The elastic constant C33 and elastic constant C13 of crystals of space group I4/mmm

We calculated the elastic constant C33 and elastic constant C13 for 9 crystals of space group I4/mmm with PBE in VASP, and the results are listed below.

| crystal | C33 (GPa) | C13 (GPa) |
|---|---|---|
| NaAgSe | 41.4 | 8 |
| K5Sr2P3 | 32.9 | 10 |
| Ba2TiO4 | 156.6 | 61 |
| Ba2HfO4 | 183.0 | 63 |
| Ba2ZrO4 | 181.4 | 64 |
| Hf2TiC3 | 506.0 | 106 |
| VNi2 | 352.3 | 141 |
| TiW2 | 315.8 | 157 |
| Pt4Ru | 368.3 | 204 |

The highest elastic constant C13 belongs to Pt4Ru (204 GPa), and the lowest to NaAgSe (8 GPa). Crystals with a higher elastic constant C33 mostly have a higher elastic constant C13 as well. Here is one case that does not fit: the elastic constant C33 is 506.0 GPa for Hf2TiC3 and 315.8 GPa for TiW2, while the elastic constant C13 is 106 GPa for Hf2TiC3 and 157 GPa for TiW2, so Hf2TiC3 has the lower elastic constant C13 of the two. For Ba2TiO4 61 GPa, Ba2ZrO4 64 GPa, Ba2HfO4 63 GPa, where one element moves down its group and the rest stays the same, the elastic constant C13 does not follow a single direction.